### Crystals that contain tin and their mean nearest-neighbour distance and density

Below, the table shows the mean nearest-neighbour distance and density of 9 crystals that contain tin, as we calculate them with PET-OMat-S in UPET 0.3.1. Unlike the other columns, the mean atomic mass is not a calculated result but follows from the formula.

| crystal | mean nearest-neighbour distance (Å) | mean atomic mass (u) | density (g/cm³) |
|---|---|---|---|
| Co2NiAuSn4 (P2/m) | 2.59 | 106.05 | 9.4 |
| Ni3Pt3Sn2 (P-4m2) | 2.73 | 124.84 | 13.9 |
| Au3Pd3Sn2 (R3m) | 2.82 | 143.45 | 13.2 |
| Si5Sn3C4 (P3m1) | 2.07 | 45.38 | 4.6 |
| SnO2 (Pa-3) | 2.11 | 50.24 | 7.2 |
| Al3Cu2Sn (Fmm2) | 2.61 | 54.46 | 5.5 |
| WSnO4 (I4_1md) | 2.07 | 61.09 | 8.1 |
| CaLaSn5Pb (Pmmm) | 3.36 | 122.47 | 7.2 |
| ScCr5Sn2C2 (I4/mmm) | 2.19 | 56.64 | 6.9 |

Of all the crystals here, Ni3Pt3Sn2 shows the highest density, at 13.9 g/cm³, while Si5Sn3C4 shows the lowest density, at 4.6 g/cm³. As a rule, the table shows a higher mean atomic mass for crystals whose density is higher. SnO2 does not follow this trend. Its density is higher than that of ScCr5Sn2C2 (7.2 g/cm³ against 6.9 g/cm³), but its mean atomic mass is lower (50.24 u against 56.64 u). The larger volume per atom of ScCr5Sn2C2 accounts for its lower density. It amounts to 13.69 Å³, compared with 11.55 Å³ for SnO2. Because density is mean atomic mass over volume per atom, this outweighs the heavier atoms of ScCr5Sn2C2.